# Crystals that contain hafnium: longitudinal speed of sound and maximum zone-centre phonon frequency without LO shift

The following longitudinal speed of sound and maximum zone-centre phonon frequency without LO shift values were obtained from VASP 6.6.1 calculations with PBEsol. The set comprised 14 crystals that contain hafnium.

| crystal | structure | longitudinal speed of sound (km/s) | max. phonon at Γ, no LO shift (cm⁻¹) |
|---|---|---|---|
| Hf2CN4 | P-3m1 | 5.2 | 2110.66 |
| HfSi2SnO8 | Pmmm | 7.7 | 926.08 |
| RbScHf2O6 | P4/mmm | 6.3 | 695.52 |
| ZrHfTi2N4 | Pmm2 | 7.6 | 685.26 |
| Hf2TaC2N | P3m1 | 6.3 | 640.90 |
| HfFeSi | Pnma | 5.7 | 431.23 |
| HfSi | Cmcm | 5.3 | 419.79 |
| HfRuSi | Pnma | 5.5 | 409.54 |
| HfPtSi | Pnma | 5.0 | 395.71 |
| HfTeS | F-43m | 3.1 | 311.60 |
| HfAlCu2 | Heusler | 4.8 | 263.27 |
| HfRuSi | half-Heusler | 4.7 | 237.06 |
| YZrHf2 | Pmm2 | 4.0 | 175.56 |
| Hf2Cu | I4/mmm | 4.1 | 162.11 |

The maximum zone-centre phonon frequency without LO shift ranged from 162.11 cm⁻¹ for Hf2Cu to 2110.66 cm⁻¹ for Hf2CN4. A higher maximum zone-centre phonon frequency without LO shift mostly went together with a higher longitudinal speed of sound. Hf2CN4 and Hf2TaC2N went against this trend. Hf2CN4 had the higher maximum zone-centre phonon frequency without LO shift of the two (2110.66 cm⁻¹ against 640.90 cm⁻¹), yet its longitudinal speed of sound was lower: 5.2 km/s against 6.3 km/s. A mean maximum zone-centre phonon frequency without LO shift of 1145.61 cm⁻¹ was found for the 3 crystals that contain nitrogen, compared with 402.50 cm⁻¹ for the remainder.

These calculations did not establish whether every crystal listed could be made. Some of them existed only on paper.